Computed maximum shift of a host atom, outward shift of the neighbours and defect formation energy of molybdenum vacancies

Here we look at 15 molybdenum vacancies. For each one the table gives maximum shift of a host atom, outward shift of the neighbours and defect formation energy, calculated with rev-vdW-DF2 using VASP.

```
crystal     crystal structure                                                defect  max. shift of a host atom (Å)  mean outward shift of neighbours (Å)  defect formation energy (eV)
Mo4Te6SeS                P3m1            Mo vacancy (site 2 of 4), cell of 35 atoms                           0.11                                  -0.1                         3.164
WMo3Te8                 P-6m2            Mo vacancy (site 2 of 2), cell of 35 atoms                           0.08                                  -0.1                         3.442
VMoTe4                  P-6m2                          Mo vacancy, cell of 23 atoms                           0.08                                  -0.1                         2.949
Mo2Te3S                  P3m1           Mo vacancy (next to 6 Te), cell of 23 atoms                           0.10                                  -0.1                         2.833
WMoTe2S2                 P3m1   Mo vacancy (next to 3 S and 3 Te), cell of 35 atoms                           0.25                                   0.0                         3.729
MoSnS4                  P-6m2                          Mo vacancy, cell of 23 atoms                           0.13                                   0.1                         5.948
W2Mo2TeSe7                 Pm  Mo vacancy (next to 5 Se and 1 Te), cell of 23 atoms                           0.34                                  -0.1                         4.801
NbWMo2S8                 Pmm2            Mo vacancy (site 1 of 2), cell of 23 atoms                           0.09                                   0.0                         6.507
MoS2                 P6_3/mmc                          Mo vacancy, cell of 23 atoms                           0.03                                   0.0                         3.613
WMoTe2Se2                P3m1           Mo vacancy (next to 6 Se), cell of 35 atoms                           0.12                                   0.0                         5.021
WMoSe4                  P-3m1                          Mo vacancy, cell of 35 atoms                           0.03                                   0.0                         5.222
MoTeS                    P3m1            Mo vacancy (site 4 of 4), cell of 35 atoms                           0.11                                  -0.1                         2.632
TiMo3Se4S4               Pmm2            Mo vacancy (site 1 of 3), cell of 23 atoms                           1.11                                   0.1                         2.740
MoTeSe                  P-6m2           Mo vacancy (next to 6 Se), cell of 23 atoms                           0.04                                   0.0                         4.891
Mo2TeSe3                 P3m1  Mo vacancy (next to 3 Se and 3 Te), cell of 23 atoms                           0.10                                  -0.1                         3.636
```

We find no clear trend connecting maximum shift of a host atom and outward shift of the neighbours for these crystals.